Table of surface energy and mean nearest-neighbour distance for films that contain cadmium

For 18 films that contain cadmium, the surface energy and mean nearest-neighbour distance were calculated with PBE. The calculations were run in the unnamed code, and the results are collected in the table.

<table>
<tr><th>crystal</th><th>crystal structure</th><th>film</th><th>surface energy (J/m²)</th><th>mean nearest-neighbour distance (Å)</th></tr>
<tr><td>Hf2Cd(001)</td><td>I4/mmm</td><td>13.7 Å</td><td>2.535</td><td>3.07</td></tr>
<tr><td>CdPbTe2(11-20)</td><td>R-3m</td><td>11.2 Å</td><td>0.286</td><td>2.97</td></tr>
<tr><td>Hf4CdPt(100)</td><td>C2/m</td><td>17.3 Å</td><td>2.530</td><td>2.88</td></tr>
<tr><td>CdTe(11-20)</td><td>wurtzite</td><td>14.0 Å</td><td>0.171</td><td>2.82</td></tr>
<tr><td>ZnCdSb4(110)</td><td>F222</td><td>9.2 Å</td><td>0.363</td><td>2.77</td></tr>
<tr><td>Cd5Te4Se(11-20)</td><td>R3m</td><td>9.2 Å</td><td>0.190</td><td>2.76</td></tr>
<tr><td>K2CdSiSe4(100)</td><td>I-4</td><td>3.8 Å</td><td>0.262</td><td>2.59</td></tr>
<tr><td>CdHgTeS(11-20)</td><td>P3m1</td><td>8.9 Å</td><td>0.079</td><td>2.59</td></tr>
<tr><td>MgCdSe2(11-20)</td><td>R3m</td><td>10.8 Å</td><td>0.352</td><td>2.58</td></tr>
<tr><td>CdSe(11-20)</td><td>NiAs type</td><td>6.1 Å</td><td>0.242</td><td>2.56</td></tr>
<tr><td>CdS(10-10)</td><td>wurtzite</td><td>14.5 Å</td><td>0.325</td><td>2.52</td></tr>
<tr><td>CdHgS2(11-20)</td><td>P3m1</td><td>6.3 Å</td><td>0.246</td><td>2.49</td></tr>
<tr><td>Zn3CdS4(11-20)</td><td>P3m1</td><td>9.8 Å</td><td>0.327</td><td>2.34</td></tr>
<tr><td>BeCdSn2P4(100)</td><td>I-4</td><td>11.3 Å</td><td>0.680</td><td>2.33</td></tr>
<tr><td>ZnCd3O4(010)</td><td>C2/m</td><td>8.2 Å</td><td>1.093</td><td>2.15</td></tr>
<tr><td>MgCdO2(10-10)</td><td>R-3m</td><td>5.4 Å</td><td>1.340</td><td>2.00</td></tr>
<tr><td>Zn3CdO4(11-20)</td><td>P3m1</td><td>5.0 Å</td><td>0.765</td><td>1.95</td></tr>
<tr><td>MgZnCdO3(11-20)</td><td>P3m1</td><td>4.7 Å</td><td>1.185</td><td>1.94</td></tr>
</table>

Of all crystals in the table, MgZnCdO3(11-20) has the smallest mean nearest-neighbour distance (1.94 Å) and Hf2Cd(001) the largest (3.07 Å). Between surface energy and mean nearest-neighbour distance, no clear connection can be made out for these crystals.